The table collects PBEsol results from the unnamed code for the density, volume per atom and maximum atomic spin moment of 9 crystals that contain platinum.

\begin{tabular}{lrrr}
\hline
crystal & density (g/cm³) & volume per atom (Å³) & max. spin moment of an atom (μB) \\
\hline
MnCoPt6 (P4mm) & 18.645 & 14.299 & 3.65 \\
Mn2Fe2Ni7Pt5 (P2) & 13.495 & 12.366 & 3.29 \\
MnNi6Pt (P4/mmm) & 11.131 & 11.229 & 2.99 \\
Fe12PdPt3 (I4/mmm) & 11.442 & 12.352 & 2.64 \\
CoPtF6 (R-3) & 6.184 & 12.352 & 2.59 \\
CoNiPd2Pt2 (P4mm) & 14.811 & 13.465 & 2.06 \\
Ni7Pt (C2/m) & 11.367 & 11.064 & 0.73 \\
Co2Pt2SiGe (P-6m2) & 12.974 & 12.986 & 0.73 \\
Co3Pt3Mo2 (Pmmm) & 15.018 & 13.185 & 0.62 \\
\hline
\end{tabular}

Knowing the volume per atom of a crystal here says little about its maximum atomic spin moment. Of all crystals listed, MnCoPt6 shows the largest maximum atomic spin moment, at 3.65 μB, while Co3Pt3Mo2 shows the smallest, at 0.62 μB.